## Calculated formation energy and volume per atom of crystals that contain titanium

Below are 10 crystals that contain titanium. Their formation energy and volume per atom come from calculations with WC in ABINIT. The mean atomic mass is not a calculated result. It follows from the formula.

| crystal | formation energy (eV/atom) | mean atomic mass (u) | volume per atom (Å³) |
|---|---|---|---|
| TiIrAs (half-Heusler) | −0.83 | 105 | 17.00 |
| TiAl (P4/mmm) | −0.42 | 37 | 15.85 |
| TiMo (R-3m) | 0.17 | 72 | 15.82 |
| TiMo (Cmmm) | −0.10 | 72 | 15.52 |
| LiTiAlPd (F-43m) | −0.59 | 47 | 14.19 |
| Ba2ZrTiO6 (Fm-3m) | −3.29 | 51 | 13.54 |
| BaSrZrTiO6 (F-43m) | −3.29 | 46 | 13.22 |
| TiSnO3 (P4mm) | −2.36 | 43 | 12.91 |
| Sr2ZrTiO6 (Fm-3m) | −3.30 | 41 | 12.87 |
| TiSnO3 (cubic perovskite) | −2.29 | 43 | 11.87 |

There is a trend in the table. Crystals with a higher formation energy tend to have a larger volume per atom. TiMo (Cmmm) does not fit the trend when compared with TiIrAs. It has the higher formation energy of the two (−0.10 eV/atom and −0.83 eV/atom). However, its volume per atom is smaller (15.52 Å³ and 17.00 Å³). The volume per atom is largest for TiIrAs, at 17.00 Å³. It is smallest for TiSnO3 (cubic perovskite), at 11.87 Å³. Not all of these crystals may be possible to make. Calculations like these cannot tell. Some exist only on paper.